## Volume per atom, basal-plane phonon-limited resistivity at 300 K and basal-plane Drude plasma energy of crystals of space group P4/nmm

We run r2SCAN calculations in the unnamed plane-wave code on 9 crystals of space group P4/nmm and collect their volume per atom, basal-plane phonon-limited resistivity at 300 K and basal-plane Drude plasma energy in the table below. The formula alone fixes the mean atomic mass, so that column needs no calculation.

| crystal | volume per atom (Å³) | mean atomic mass (u) | basal-plane phonon-limited resistivity at 300 K (μΩ cm) | basal-plane Drude plasma energy (eV) |
|---|---|---|---|---|
| PtRh | 14.518 | 149.0 | 7.7 | 7.8 |
| ScHfSb | 22.833 | 115.1 | 34.1 | 3.9 |
| NiIrGe | 13.155 | 107.8 | 75.3 | 3.5 |
| ScHfAl | 22.020 | 83.5 | 58.8 | 3.0 |
| NiRu | 12.080 | 79.9 | 9.9 | 7.5 |
| NiPdGe | 13.495 | 79.2 | 11.5 | 3.5 |
| ZrTiGe | 18.476 | 70.6 | 44.3 | 4.0 |
| V2Pd | 13.804 | 69.4 | 19.4 | 5.3 |
| TiCu | 14.106 | 55.7 | 16.5 | 4.6 |

If we scan the basal-plane Drude plasma energy column, PtRh comes out on top and ScHfAl ends up at the bottom. The table shows a clear tendency. Crystals whose basal-plane Drude plasma energy is higher mostly have a basal-plane phonon-limited resistivity at 300 K that is lower. ZrTiGe breaks this: its basal-plane Drude plasma energy is 4.0 eV against 3.5 eV for NiPdGe, so it has the higher basal-plane Drude plasma energy, yet its basal-plane phonon-limited resistivity at 300 K of 44.3 μΩ cm is higher than the 11.5 μΩ cm of NiPdGe. If we split the table, the 3 crystals that contain germanium average 3.7 eV in basal-plane Drude plasma energy, while the rest average 5.3 eV.